# Crystals that contain tellurium: calculated density, mean nearest-neighbour distance and band gap

Using MS1 calculations run in VASP, the density, mean nearest-neighbour distance and band gap were determined for 17 crystals that contain tellurium. The results are shown below. The mean atomic mass given in the table is not a calculated result but follows directly from the chemical formula.

```
crystal                density (g/cm³)  mean nearest-neighbour distance (Å)  mean atomic mass (u)  band gap (eV)
GaAuTe2 (I-42d)                    7.3                                2.672                130.47           0.00
InAuTe2 (I-42d)                    7.2                                2.735                141.75           0.00
Sn3PbTe4 (Pm-3m)                   6.9                                3.180                134.22           0.00
AlAuTe2 (I-42d)                    6.7                                2.666                119.79           0.52
BeCdTeSe (P3m1)                    5.3                                2.396                 82.00           1.67
Zn2Be3CdTe3Se3 (P31m)              5.2                                2.364                 74.16           1.79
ZnBeTeSe (P3m1)                    5.1                                2.350                 70.24           1.77
MgGa2Te4 (I-4)                     4.8                                2.669                 96.31           1.82
MgGa2Te3Se (P1)                    4.7                                2.551                 89.36           1.88
MgGa2Te2Se2 (C2)                   4.6                                2.522                 82.41           1.84
Li2CdSiTe4 (I-42m)                 4.5                                2.622                 83.10           1.72
MgGa2TeSe3 (P1)                    4.5                                2.486                 75.47           2.08
Mg3ZnTe4 (P-43m)                   4.1                                2.726                 81.09           2.33
AlGa3Te2S4 (Cm)                    3.9                                2.352                 61.96           2.45
AlGaTeS2 (Cc)                      3.6                                2.346                 57.69           2.45
Al3GaTe2S4 (Cm)                    3.4                                2.346                 53.41           2.36
Al2TeS2 (I4_1md)                   3.1                                2.344                 49.14           3.20
```

The two ends of the range in mean nearest-neighbour distance are marked by Sn3PbTe4, with 3.180 Å, and by Al2TeS2, with 2.344 Å. The mean nearest-neighbour distance and the mean atomic mass broadly rise together. Where the mean nearest-neighbour distance is larger, the mean atomic mass is usually higher too. Comparing Mg3ZnTe4 with MgGa2Te3Se shows a departure from the tendency: Mg3ZnTe4 has the larger mean nearest-neighbour distance (2.726 Å versus 2.551 Å) but the lower mean atomic mass (81.09 u versus 89.36 u).